### Crystals of space group Ccce that contain platinum: formation energy and lattice parameter a

This table gives formation energy and lattice parameter a for 7 crystals of space group Ccce that contain platinum, all values calculated with r2SCAN in VASP 6.6.1.

```
crystal  formation energy (eV/atom)  a (Å)
PtSb4                       −0.0170   6.35
PtGe4                       −0.0497   5.90
PtSi4                       −0.0813   5.55
Cd4Pt                       −0.0932   6.22
PtPb4                       −0.1799   6.76
PtSn4                       −0.2229   6.45
Al4Pt                       −0.3963   5.48
```

The highest formation energy, −0.0170 eV/atom, belongs to PtSb4, the lowest, −0.3963 eV/atom, to Al4Pt. No consistent connection between formation energy and lattice parameter a appears in the table.